### Cadmium-doped crystals and their change in volume per atom, density of states near the Fermi level and distance to the site's neighbours

So what's in the table: 9 cadmium-doped crystals, with change in volume per atom, density of states near the Fermi level and distance to the site's neighbours for each, worked out using r2SCAN in the unnamed code.

| crystal | crystal structure | defect | change in volume (%) | DOS within 0.4 eV of the Fermi level (states/eV per atom) | mean distance to neighbours (Å) |
|---|---|---|---|---|---|
| WSi2 | I4/mmm | Cd-doped, cell of 48 atoms | 1.4 | 0.19 | 2.72 |
| CoSi2 | fluorite | Cd-doped, cell of 48 atoms | 2.8 | 0.30 | 2.60 |
| AlNi | CsCl type | Cd-doped, cell of 32 atoms | 3.1 | 0.39 | 2.63 |
| NbN | NiAs type | Cd-doped, cell of 36 atoms | 1.0 | 0.26 | 2.33 |
| Ti | hcp | Cd-doped, cell of 36 atoms | 0.4 | 1.13 | 2.93 |
| Au | I4/mmm | Cd-doped, cell of 36 atoms | 0.3 | 0.27 | 2.92 |
| W | bcc | Cd-doped, cell of 32 atoms | 0.4 | 0.41 | 2.81 |
| GaInSb2 | R3m | Cd-doped, cell of 32 atoms | -0.4 | 0.15 | 2.76 |
| AlRu | CsCl type | Cd-doped, cell of 32 atoms | 1.5 | 0.64 | 2.73 |

Change in volume per atom and distance to the site's neighbours mostly pull in opposite directions in this table. It doesn't hold for Cd-doped Ti compared with Cd-doped GaInSb2. Its change in volume per atom is larger (0.4 % against -0.4 %), yet its distance to the site's neighbours, at 2.93 Å, is larger than that of Cd-doped GaInSb2, at 2.76 Å.